**Calculated effective hole mass, effective electron mass and band gap for crystals that contain sulfur**

Using PBEsol+SOC in GPAW, we computed the effective hole mass, effective electron mass and band gap of 6 crystals that contain sulfur. The table summarizes these results. Before computing these properties, we relaxed each structure with r2SCAN. We list the mean atomic mass for reference. It derives from the formula, not from the calculations.

| crystal | mean atomic mass (u) | hole mass (mₑ) | electron mass (mₑ) | band gap (eV) |
|---|---|---|---|---|
| TiSn3S8 (R-3m) | 55.0 | 1.27 | 0.6 | 0.51 |
| AlAuS2 (I-42d) | 72.0 | 0.46 | 0.1 | 0.62 |
| SrCa2S3 (P-3m1) | 44.0 | 0.51 | 0.4 | 2.26 |
| AlAgSiS4 (I-4) | 41.6 | 1.40 | 0.3 | 2.64 |
| LiAlS2 (I-42d) | 24.5 | 0.71 | 0.4 | 3.41 |
| NaAlS2 (I-42d) | 28.5 | 0.75 | 0.3 | 3.53 |

At 3.53 eV, NaAlS2 shows the largest band gap of the set. TiSn3S8 shows the smallest, with 0.51 eV. A higher mean atomic mass usually goes with a smaller band gap in this set. AlAuS2 and TiSn3S8 form an exception. AlAuS2 leads in mean atomic mass, with 72.0 u against 55.0 u. Its band gap is larger nonetheless, with 0.62 eV against 0.51 eV.